## Minimum optical phonon frequency, effective hole mass, effective electron mass and lattice parameter a for a set of crystals of space group P3m1 that contain phosphorus

Table entries give the minimum optical phonon frequency, effective hole mass, effective electron mass and lattice parameter a for 10 crystals of space group P3m1 that contain phosphorus. These values come from r2SCAN calculations carried out in VASP.

```
crystal     min. optical phonon at Γ (cm⁻¹)  hole mass (mₑ)  electron mass (mₑ)   a (Å)
SrMg2AsP                                116            0.34               0.388  4.3524
CaMg2AsP                                138            0.35               0.402  4.2865
AlInSbP                                  53            0.21               0.102  4.2614
AlGa2Sb2P                                44            0.14               0.166  4.1927
Al6Sb3As2P                               39            0.29               0.372  4.1680
AlIn2AsP2                                48            0.19               0.097  4.1147
Ga2InAsP2                                51            0.17               0.087  4.0133
AlBP2                                   139            0.43               0.412  3.5082
GaBPN                                   174            0.38               0.236  3.1901
AlB2PN2                                 210            0.36               0.397  2.9876
```

The minimum optical phonon frequency ranges from 39 cm⁻¹ for Al6Sb3As2P to 210 cm⁻¹ for AlB2PN2. The minimum optical phonon frequency and the effective hole mass tend to increase together. The tendency does not hold for Ga2InAsP2 and Al6Sb3As2P: Ga2InAsP2 has the higher minimum optical phonon frequency, 51 cm⁻¹ against 39 cm⁻¹, but a smaller effective hole mass, 0.17 mₑ against 0.29 mₑ. Averaged over the 3 crystals that contain boron, the minimum optical phonon frequency is 174 cm⁻¹. The remaining crystals average 70 cm⁻¹.